We consider 7 point defects in crystals that contain caesium. Their maximum gap near the Fermi level and defect formation energy were calculated at the LDA level with GPAW and are listed in the table.

```json
[
  {"crystal": "Cs2SnCl6", "crystal structure": "Fm-3m", "defect": "Sn vacancy, cell of 35 atoms", "max. gap near the Fermi level (eV)": 1.11, "defect formation energy (eV)": 8.8},
  {"crystal": "CsICl2", "crystal structure": "R-3m", "defect": "Cl vacancy, cell of 31 atoms", "max. gap near the Fermi level (eV)": 1.20, "defect formation energy (eV)": 2.0},
  {"crystal": "CsPbBr3", "crystal structure": "I4/mcm", "defect": "Pb vacancy, cell of 29 atoms", "max. gap near the Fermi level (eV)": 2.11, "defect formation energy (eV)": 3.0},
  {"crystal": "CsPb2Br5", "crystal structure": "I4/mcm", "defect": "Br vacancy (4-fold site), cell of 31 atoms", "max. gap near the Fermi level (eV)": 2.44, "defect formation energy (eV)": 3.5},
  {"crystal": "Cs4WSeO6", "crystal structure": "P3", "defect": "Cs vacancy (site 4 of 4), cell of 35 atoms", "max. gap near the Fermi level (eV)": 2.45, "defect formation energy (eV)": 3.2},
  {"crystal": "Cs2ICl", "crystal structure": "R-3m", "defect": "I-on-Cl antisite, cell of 28 atoms", "max. gap near the Fermi level (eV)": 3.87, "defect formation energy (eV)": 0.7},
  {"crystal": "CsCl", "crystal structure": "Cmmm", "defect": "Cs vacancy, −3% biaxial strain in the (110) plane, cell of 31 atoms", "max. gap near the Fermi level (eV)": 5.05, "defect formation energy (eV)": 0.7}
]
```

In general, the defect formation energy is lower where the maximum gap near the Fermi level is larger, with some exceptions. An example that departs from the trend is the Br vacancy in CsPb2Br5. Its maximum gap near the Fermi level of 2.44 eV lies above the 1.20 eV of the Cl vacancy in CsICl2, yet its defect formation energy is higher: 3.5 eV against 2.0 eV. The values of the maximum gap near the Fermi level span a range between the Sn vacancy in Cs2SnCl6, at 1.11 eV, and the Cs vacancy in CsCl, at 5.05 eV. Each defect is neutral, and its energy is defined for atoms exchanged with the pure elements.